**Crystals of space group C2/m: band gap and mean nearest-neighbour distance**

We consider 12 crystals of space group C2/m. Their band gap and mean nearest-neighbour distance, given in the table, are results of LAK calculations carried out in VASP 6.6.1.

| crystal | band gap (eV) | mean nearest-neighbour distance (Å) |
|---|---|---|
| Sc2Ge2O7 | 5.104 | 1.815 |
| Sr2BiSbO6 | 2.875 | 2.141 |
| Ba2BiSbO6 | 2.610 | 2.192 |
| YAl5N6 | 2.475 | 1.996 |
| ZnGe2O3 | 2.388 | 2.004 |
| Zr2SiGeO8 | 1.980 | 1.880 |
| Sc2AlN3 | 1.071 | 2.159 |
| SiGe2 | 1.032 | 2.412 |
| YSc2N3 | 0.650 | 2.304 |
| TaNbRe2 | 0.000 | 2.768 |
| CoNi2Pt | 0.000 | 2.579 |
| FeNi2Pt | 0.000 | 2.566 |

- If we separate the 5 crystals that contain oxygen from the rest, we find a mean band gap of 2.991 eV for them and of 0.747 eV for the others.
- In most cases, the crystals whose mean nearest-neighbour distance is larger are those whose band gap is smaller.
- The tendency does not hold in every case. Compare Sr2BiSbO6 and Zr2SiGeO8: the former has the larger mean nearest-neighbour distance (2.141 Å against 1.880 Å), but its band gap is larger (2.875 eV against 1.980 eV).